# Results for crystals that contain aluminium: maximum zone-centre phonon frequency without LO shift and entropy at 298 K

This table holds calculated values of the maximum zone-centre phonon frequency without LO shift and entropy at 298 K for 10 crystals that contain aluminium, obtained with PET-OMAD-S in UPET.

| crystal | max. phonon at Γ, no LO shift (cm⁻¹) | entropy at 298 K (J/(K·mol of atoms)) |
|---|---|---|
| TiAlN2 (P4/mmm) | 602 | 13.07 |
| TaAl3 (P4/mmm) | 324 | 27.57 |
| AlNiCu2 (P2/m) | 336 | 28.97 |
| Al2O3 (Cmc2_1) | 1022 | 14.28 |
| LiAlO2 (R-3m) | 690 | 12.10 |
| Al2GaN3 (P-3m1) | 764 | 13.56 |
| AlGa2InP4 (P-42m) | 412 | 27.49 |
| Al2Ru (Fddd) | 458 | 22.33 |
| HfAlCu2 (Heusler) | 253 | 35.05 |
| AlIn4P5 (I-4m2) | 407 | 30.94 |

The entropy at 298 K is highest for HfAlCu2, at 35.05 J/(K·mol of atoms), and lowest for LiAlO2, at 12.10 J/(K·mol of atoms). On the whole, the entropy at 298 K falls as the maximum zone-centre phonon frequency without LO shift rises, with some exceptions. An exception is Al2O3: its maximum zone-centre phonon frequency without LO shift of 1022 cm⁻¹ is higher than that of TiAlN2 (602 cm⁻¹), while its entropy at 298 K of 14.28 J/(K·mol of atoms) is higher than that of TiAlN2 (13.07 J/(K·mol of atoms)).